### Maximum atomic spin moment and maximum shift of a host atom for a set of point defects in crystals that contain titanium

Given: the maximum atomic spin moment and maximum shift of a host atom of 8 point defects in crystals that contain titanium, as calculated with PBEsol in Quantum ESPRESSO.

```
crystal  crystal structure                                              defect  max. spin moment of an atom (μB)  max. shift of a host atom (Å)
TiSiO4               F-43m                   Ti interstitial, cell of 25 atoms                              1.27                            0.7
TiVO4                 Cmmm  O vacancy (next to 2 Ti and 1 V), cell of 23 atoms                              1.04                            0.3
MgTiO3                C2/m           O vacancy (3-fold site), cell of 29 atoms                              0.34                            0.3
BaTiO3    cubic perovskite                        Ti vacancy, cell of 34 atoms                              0.21                            0.2
TiV3O8                Cmmm    Ti-on-V antisite (site 1 of 2), cell of 24 atoms                              0.79                            0.1
Ti2CrN3              P-3m1          N vacancy (next to 6 Ti), cell of 23 atoms                              1.89                            0.1
SrTiO3    cubic perovskite                 Ti-on-Sr antisite, cell of 40 atoms                              1.41                            0.1
TiO2                 Fd-3m                        Ti vacancy, cell of 23 atoms                              0.69                            0.0
```

In this table, maximum shift of a host atom and maximum atomic spin moment show no clear relation. The largest maximum atomic spin moment belongs to the N vacancy in Ti2CrN3, at 1.89 μB, and the smallest maximum atomic spin moment to the Ti vacancy in BaTiO3, at 0.21 μB.